Worked example with crystals of space group Pmm2 that contain germanium and their density and mean nearest-neighbour distance

We calculated the density and mean nearest-neighbour distance for 17 crystals of space group Pmm2 that contain germanium and collected the results in the table below. The method was LDA, and the program was GPAW. Unlike the other columns, the mean atomic mass needed no calculation. We worked it out from the formula.

```
crystal     density (g/cm³)  mean nearest-neighbour distance (Å)  mean atomic mass (u)
Si7Ge                 2.789                               2.3442                 33.65
Si3GeC4               3.930                               1.8595                 25.62
SiGe                  3.993                               2.3693                 50.36
Si4Ge3Sn              4.213                               2.4088                 56.12
SiGe2Sn               5.011                               2.4687                 73.01
SiGe7                 5.084                               2.4066                 67.06
SiGeSn2               5.234                               2.5276                 84.53
ZrSiGe2               5.766                               2.5448                 66.14
ZrTiSiGe              6.118                               2.6036                 59.95
SiGe2Pb               6.247                               2.4937                 95.14
ZrVSiGe               6.468                               2.5378                 60.72
TiVGe2                7.015                               2.6049                 61.02
ZrNbSiGe              7.078                               2.6298                 71.21
ZrHfSiGe              8.779                               2.6928                 92.61
ZrTaSiGe              9.265                               2.6260                 93.22
ZrTaGe2              10.052                               2.7522                104.36
Li3ZnPt3Ge           11.425                               2.5842                 93.01
```

- Next we compared the density with the mean nearest-neighbour distance. Crystals with a higher density mostly had a larger mean nearest-neighbour distance as well, though not in every case.
- The trend breaks for Li3ZnPt3Ge and ZrNbSiGe. Although the density of Li3ZnPt3Ge is higher (11.425 g/cm³, compared with 7.078 g/cm³ for ZrNbSiGe), the mean nearest-neighbour distance of Li3ZnPt3Ge is smaller (2.5842 Å, compared with 2.6298 Å).
- Of all the crystals, ZrTaGe2 had the largest mean nearest-neighbour distance (2.7522 Å), while Si3GeC4 had the smallest (1.8595 Å).
- We then looked at a series in which one element moved down its group while the rest stayed the same: ZrVSiGe 2.5378 Å, ZrNbSiGe 2.6298 Å, ZrTaSiGe 2.6260 Å. Here the mean nearest-neighbour distance went up at some steps and down at others.

These results did not show whether each of the crystals can be made in practice, and some of them exist only on paper.